Crystals of space group P3m1: density of states near the Fermi level and formation energy

For 7 crystals of space group P3m1 we ran PBEsol calculations in GPAW. The table shows the resulting density of states near the Fermi level and formation energy. The mean atomic mass in the table is not a calculated result. It follows directly from the formula.

```
crystal,mean atomic mass (u),DOS within 0.2 eV of the Fermi level (states/eV per atom),formation energy (eV/atom)
ZrSi3SnC3,41,0.29,0.2996
NiRu2Mo2Si4,63,0.67,-0.0694
SiSn2C,69,0.35,0.5037
Ge7Pb,89,0.12,0.1127
LuZnCuAs2,91,0.08,-0.6133
NiAuPdGe,109,0.62,0.0165
Ge5Pb3,123,0.33,0.2311
```

Among these crystals, NiRu2Mo2Si4 has the highest density of states near the Fermi level (0.67 states/eV per atom) and LuZnCuAs2 the lowest (0.08 states/eV per atom). We do not see any clear link between mean atomic mass and density of states near the Fermi level for these crystals.